# Calculated maximum gap near the Fermi level and defect formation energy of point defects in crystals that contain gallium

For 9 point defects in crystals that contain gallium, the maximum gap near the Fermi level and defect formation energy were computed with PBE in CP2K 2026.2, and the results appear in the table.

| crystal | crystal structure | defect | max. gap near the Fermi level (eV) | defect formation energy (eV) |
|---|---|---|---|---|
| Al2Ga4Sb3P3 | P-4m2 | Ga vacancy (site 1 of 2), cell of 23 atoms | 0.36 | 2.294 |
| Al3GaSb4 | Cm | Sb-on-Al antisite (site 3 of 3), cell of 32 atoms | 0.40 | 1.744 |
| GaP | R-3m | P-on-Ga antisite, cell of 28 atoms | 0.41 | 2.771 |
| ZnGa2Te4 | I-4 | Te-on-Zn antisite, cell of 35 atoms | 0.53 | 2.442 |
| GaInTeSe | – | Se-on-Te antisite, sheet, cell of 36 atoms | 0.58 | -0.601 |
| Sc3Al4GaN8 | R-3m | N vacancy (next to 3 Al and 3 Sc), cell of 31 atoms | 0.78 | 4.068 |
| GaInCdSe4 | I-4 | Li interstitial, cell of 36 atoms | 1.09 | -0.942 |
| GaAlN2 | P3m1 | Al-on-Ga antisite (site 2 of 2), cell of 32 atoms | 2.75 | -1.937 |
| Al2GaInO6 | R3 | In-on-Al antisite (site 1 of 2), cell of 40 atoms | 2.80 | 4.547 |

Knowing the maximum gap near the Fermi level of a crystal here said little about its defect formation energy. The energies given were for neutral defects, measured against the pure elements as the source and sink of atoms.